For 12 crystals that contain sulfur, the density of states near the Fermi level, maximum atomic spin moment and degree of spin polarisation near the Fermi level were calculated with LDA, using Quantum ESPRESSO, and the results are collected in the following table. The calculations use structures that had previously been relaxed with PBE+D3(BJ). Unlike the other columns, the mean atomic mass is not calculated but taken from the formula.

| crystal | structure | mean atomic mass (u) | DOS within 0.2 eV of the Fermi level (states/eV per atom) | max. spin moment of an atom (μB) | degree of spin polarisation (%) |
|---|---|---|---|---|---|
| VSn2Se3S3 | P3m1 | 69 | 0.27 | 1.06 | 58.6 |
| VSnSeS3 | P3m1 | 57 | 0.42 | 1.01 | 69.7 |
| VSbS4 | P3m1 | 50 | 0.53 | 0.95 | 35.3 |
| HfVSe3S | Pm | 83 | 0.52 | 0.97 | 62.0 |
| CoS | P4/nmm | 45 | 0.98 | 0.28 | 20.9 |
| VWSe2S2 | P-6m2 | 76 | 0.51 | 0.19 | 1.5 |
| VMoSe2S2 | P3m1 | 61 | 0.55 | 0.15 | 6.1 |
| VSbS4 | P-6m2 | 50 | 0.72 | 0.35 | 17.1 |
| Fe4Te3S | I4mm | 80 | 0.96 | 1.70 | 14.2 |
| V2AsPS6 | Cm | 40 | 0.58 | 1.54 | 89.4 |
| VMoSe3S | P3m1 | 69 | 0.48 | 0.38 | 8.5 |
| VWSe3S | P3m1 | 84 | 0.45 | 0.44 | 8.4 |

On the whole, the crystals with the higher degree of spin polarisation near the Fermi level are also those with the larger maximum atomic spin moment. HfVSe3S and Fe4Te3S form an exception: with degree of spin polarisation near the Fermi level values of 62.0 % and 14.2 %, the maximum atomic spin moment of HfVSe3S (0.97 μB) is smaller than that of Fe4Te3S (1.70 μB). The maximum atomic spin moment is largest for Fe4Te3S, at 1.70 μB, and smallest for VMoSe2S2, at 0.15 μB.